**Summary of distance to the site's neighbours, change in volume per atom and maximum atomic spin moment for point defects in crystals that contain cadmium**

For 9 point defects in crystals that contain cadmium, the distance to the site's neighbours, change in volume per atom and maximum atomic spin moment were calculated with r2SCAN in the unnamed plane-wave code. The results are given in the following table.

```
crystal    crystal structure                                             defect  mean distance to neighbours (Å)  change in volume (%)  max. spin moment of an atom (μB)
ZnCdO2                    Cm  11.1% Mn, +3% biaxial strain in the (10-10) plane                            2.070                  0.40                             3.902
Cd2SiGeO6                 R3                         Bi-doped, cell of 40 atoms                            2.193                  5.02                             0.136
CdGeP2                 I-42d                         Ni-doped, cell of 32 atoms                            2.203                 -1.25                             0.848
CdO                rock salt                         Cu-doped, cell of 32 atoms                            2.223                 -1.23                             0.652
CdS                 wurtzite                                             25% Ti                            2.482                 -2.08                             1.557
Mg2CdSe3                  Cc                         As-doped, cell of 36 atoms                            2.626                  0.26                             0.421
CdSbS2Br                C2/m                                             25% Se                            2.703                 -0.23                             0.553
CdTe                  P3_121                         Mn-doped, cell of 24 atoms                            2.783                 -0.88                             4.551
CdSe                wurtzite                         Sn-doped, cell of 36 atoms                            2.804                  1.45                             0.487
```

- Within this set of crystals, the maximum atomic spin moment shows no evident dependence on the distance to the site's neighbours.
- For Mn-doped CdTe and Sn-doped CdSe, the distance to the site's neighbours differs only slightly (2.783 Å against 2.804 Å), whereas the maximum atomic spin moment differs markedly (4.551 μB against 0.487 μB).
- At 2.804 Å, the distance to the site's neighbours of Sn-doped CdSe is the largest in this set. That of ZnCdO2 with 11.1% Mn, at 2.070 Å, is the smallest.
- Averaged over the 3 crystals that contain oxygen, the distance to the site's neighbours is 2.162 Å. For the others, the average is 2.600 Å.